## Volume per atom and density for a set of crystals of four elements

For 12 crystals of four elements, the volume per atom and density below were calculated with SevenNet-l3i5 in SevenNet.

| crystal | volume per atom (Å³) | density (g/cm³) |
|---|---|---|
| Ba2CoH6O6 (P2_1/c) | 11.105 | 4.34 |
| MnFe2Ni7Pd2 (Pmm2) | 11.994 | 9.12 |
| MnAl4Co2Ni (Pmmm) | 12.105 | 5.82 |
| Cd6Te4SeS (P3) | 33.499 | 5.35 |
| Ca2TiPbO6 (Amm2) | 14.313 | 5.00 |
| ZrTa2Si9C12 (P31m) | 11.580 | 5.08 |
| ZrTiW3C5 (R3m) | 10.975 | 11.36 |
| NbCo3Ru3Mo (Pm) | 13.340 | 10.41 |
| La2TiZnO6 (Fm-3m) | 12.443 | 6.50 |
| Ba2TiMnO6 (P4/mmm) | 12.983 | 6.06 |
| ScAlGaN3 (I4mm) | 10.027 | 5.07 |
| Ba2TiRuO6 (Fm-3m) | 13.237 | 6.52 |

Across this table, density and volume per atom vary without a clear connection. Density in g/cm³ = 1.6605 × (mean atomic mass in u) / (volume per atom in Å³).